For 8 crystals that contain selenium, the minimum direct gaps were calculated with HISS. The calculations were run in the unnamed plane-wave code, and the results are collected in the table. The crystal structures had been relaxed with HSE06+D3 before these calculations. No calculation is needed for the mean atomic mass, which is given by the formula.

| crystal | structure | minimum direct gap (eV) | mean atomic mass (u) |
|---|---|---|---|
| Se2C | P4_2/mnm | 3.519 | 56.7 |
| Se2C | rutile | 3.473 | 56.7 |
| GaSe | R3m | 2.286 | 74.3 |
| WSe2 | P6_3/mmc | 2.124 | 113.9 |
| H4SeCN2 | Pmc2_1 | 4.465 | 15.4 |
| SeCO | R3m | 5.900 | 35.7 |
| H27SeC17 | P-1 | 3.751 | 6.9 |
| H4SeC7 | Pbca | 3.625 | 13.9 |

The minimum direct gap of SeCO, 5.900 eV, is the largest value in the table. At the other end, 2.124 eV is obtained for WSe2. Minimum direct gap and mean atomic mass tend to run in opposite directions: where the minimum direct gap is larger, the mean atomic mass is mostly lower. An exception is found for SeCO and H27SeC17: the minimum direct gap of SeCO is larger (5.900 eV against 3.751 eV), yet its mean atomic mass is higher (35.7 u against 6.9 u).